A table of sheets that contain tellurium and their band gap and effective electron mass

This table collects 11 sheets that contain tellurium together with their band gap and effective electron mass. The values come from calculations with r2SCAN+D3(BJ), run in GPAW.

```
crystal,form,band gap (eV),electron mass (mₑ)
HgPbTe2,2 layers,0.32,0.08
Bi3SbTe6,2 layers,0.80,0.10
BiSb3Te2Se4,single layer,1.13,0.12
AsPTe3,single layer,0.54,0.13
Ga3In3Te2Se4,2 layers,1.42,0.16
InTe,single layer,1.99,0.34
WTeSe,3 layers,0.35,0.36
W3MoTeS7,single layer,1.75,0.38
W2TeS3,single layer,1.68,0.43
Al2TeSe,single layer,1.99,0.44
Mo2TeSe2S,single layer,1.44,0.56
```

The largest effective electron mass belongs to Mo2TeSe2S (0.56 mₑ), and the smallest to HgPbTe2 (0.08 mₑ). As a general tendency, the effective electron mass is larger where the band gap is larger. InTe and Mo2TeSe2S go against this. With 1.99 eV, InTe has the larger band gap (for Mo2TeSe2S it is 1.44 eV), but the effective electron mass of InTe, 0.34 mₑ, is smaller than that of Mo2TeSe2S, 0.56 mₑ. BiSb3Te2Se4 and WTeSe are another exception: BiSb3Te2Se4 has the larger band gap (1.13 eV against 0.35 eV), yet its effective electron mass is smaller than that of WTeSe (0.12 mₑ against 0.36 mₑ). For Ga3In3Te2Se4, the band gap is 1.42 eV and the effective electron mass is 0.16 mₑ. For Mo2TeSe2S, the band gap is close at 1.44 eV, but the effective electron mass is clearly different at 0.56 mₑ.